Results for crystals that contain oxygen: minimum direct gap and formation energy

Below are the minimum direct gap and formation energy of 8 crystals that contain oxygen. All values come from PBEsol calculations run in Quantum ESPRESSO 7.5.

```json
[
  {"crystal": "MgZn4Cd3O8", "structure": "P3m1", "minimum direct gap (eV)": 0.325, "formation energy (eV/atom)": -1.413},
  {"crystal": "ScIn3Cu4O8", "structure": "P2/m", "minimum direct gap (eV)": 0.698, "formation energy (eV/atom)": -1.481},
  {"crystal": "TiGe2SnO6", "structure": "P4mm", "minimum direct gap (eV)": 2.449, "formation energy (eV/atom)": -1.742},
  {"crystal": "Mg5Zn2O7", "structure": "Immm", "minimum direct gap (eV)": 2.765, "formation energy (eV/atom)": -2.384},
  {"crystal": "Y2TeO6", "structure": "R-3", "minimum direct gap (eV)": 3.099, "formation energy (eV/atom)": -2.440},
  {"crystal": "Hf2SiSnO8", "structure": "I-4m2", "minimum direct gap (eV)": 3.488, "formation energy (eV/atom)": -2.844},
  {"crystal": "Sr3LaTa3O12", "structure": "R3m", "minimum direct gap (eV)": 3.255, "formation energy (eV/atom)": -3.161},
  {"crystal": "CaZrO2F2", "structure": "R3m", "minimum direct gap (eV)": 4.170, "formation energy (eV/atom)": -3.616}
]
```

Ranked by minimum direct gap, the crystals largely fall in the reverse order in formation energy, but the match is not exact. Compare Hf2SiSnO8 and Sr3LaTa3O12: the minimum direct gap is 3.488 eV for Hf2SiSnO8 and 3.255 eV for Sr3LaTa3O12, so Hf2SiSnO8 has the larger minimum direct gap. Its formation energy is nevertheless higher, at -2.844 eV/atom against -3.161 eV/atom. The minimum direct gap ranges from 0.325 eV for MgZn4Cd3O8 to 4.170 eV for CaZrO2F2.